Zinc-doped crystals: substitution energy, change in volume per atom and distance to the site's neighbours

Each row is one of 9 zinc-doped crystals, and the columns give its substitution energy, change in volume per atom and distance to the site's neighbours as calculated with PET-OMat-S using UPET.

```json
[
  {"crystal": "InSb", "crystal structure": "Cmcm", "defect": "Zn-doped, cell of 24 atoms", "substitution energy (eV)": 0.39, "change in volume (%)": -1.297, "mean distance to neighbours (Å)": 3.12},
  {"crystal": "LuAl3", "crystal structure": "P6_3/mmc", "defect": "Zn-doped, cell of 24 atoms", "substitution energy (eV)": 0.08, "change in volume (%)": -0.231, "mean distance to neighbours (Å)": 2.97},
  {"crystal": "Nb3Sn", "crystal structure": "Pm-3n", "defect": "Zn-doped, cell of 32 atoms", "substitution energy (eV)": 1.07, "change in volume (%)": -0.953, "mean distance to neighbours (Å)": 2.91},
  {"crystal": "Ti", "crystal structure": "hcp", "defect": "Zn-doped, cell of 36 atoms", "substitution energy (eV)": -0.25, "change in volume (%)": -0.477, "mean distance to neighbours (Å)": 2.89},
  {"crystal": "TiNbAl6", "crystal structure": "C2/m", "defect": "Zn-doped, cell of 24 atoms", "substitution energy (eV)": 0.36, "change in volume (%)": -0.157, "mean distance to neighbours (Å)": 2.82},
  {"crystal": "Ti2SiGe", "crystal structure": "Pmmm", "defect": "Zn-doped, cell of 32 atoms", "substitution energy (eV)": 0.50, "change in volume (%)": -0.291, "mean distance to neighbours (Å)": 2.81},
  {"crystal": "Al6CuAg", "crystal structure": "Pmmm", "defect": "Zn-doped, cell of 32 atoms", "substitution energy (eV)": 0.33, "change in volume (%)": 0.992, "mean distance to neighbours (Å)": 2.81},
  {"crystal": "Cu3Sn", "crystal structure": "P6_3/mmc", "defect": "Zn-doped, cell of 24 atoms", "substitution energy (eV)": -0.13, "change in volume (%)": -2.546, "mean distance to neighbours (Å)": 2.67},
  {"crystal": "CaNi2Si", "crystal structure": "P6_3/mmc", "defect": "Zn-doped, cell of 32 atoms", "substitution energy (eV)": 0.45, "change in volume (%)": 1.152, "mean distance to neighbours (Å)": 2.48}
]
```

Compare the substitution energy and change in volume per atom columns: no clear pattern links them. Start with the extremes: the substitution energy is highest for Zn-doped Nb3Sn, at 1.07 eV, and lowest for Zn-doped Ti, at −0.25 eV. These are neutral defects, and their energies refer to exchange of atoms with the pure elements.